### Maximum zone-centre phonon frequency without LO shift, Poisson's ratio, shear modulus and elastic constant C13 for a set of crystals of space group I-4

We have now completed PET-MAD-S 1.6 calculations in UPET 0.3.1 for 9 crystals of space group I-4, and the table below gives the resulting maximum zone-centre phonon frequency without LO shift, Poisson's ratio, shear modulus and elastic constant C13 for each of them.

| crystal | max. phonon at Γ, no LO shift (cm⁻¹) | Poisson's ratio | shear modulus (GPa) | C13 (GPa) |
|---|---|---|---|---|
| YAlAg2H8 | 1901.2 | 0.4021 | 10.8 | 43.3 |
| MgHfCu2Te4 | 240.6 | 0.3988 | 10.6 | 44.7 |
| MgHg4S5 | 335.1 | 0.3872 | 13.3 | 50.1 |
| AlGaAg2S4 | 418.9 | 0.3528 | 20.4 | 53.8 |
| BeAg2GeS4 | 518.7 | 0.3448 | 22.1 | 53.2 |
| HfGe5N8 | 878.0 | 0.3343 | 69.7 | 153.3 |
| GeSn5N8 | 755.4 | 0.3054 | 50.4 | 90.9 |
| ScAl2InN4 | 704.3 | 0.2978 | 80.0 | 142.6 |
| GaCu2BS4 | 571.0 | 0.2847 | 46.6 | 73.5 |

- The elastic constant C13 ranges from 43.3 GPa for YAlAg2H8 up to 153.3 GPa for HfGe5N8.
- Looking across the table, the shear modulus and the elastic constant C13 mostly move together, so that a higher shear modulus usually comes with a higher elastic constant C13.
- Against this trend, YAlAg2H8 combines a higher shear modulus than MgHfCu2Te4 (10.8 GPa versus 10.6 GPa) with an elastic constant C13 that is lower (43.3 GPa versus 44.7 GPa).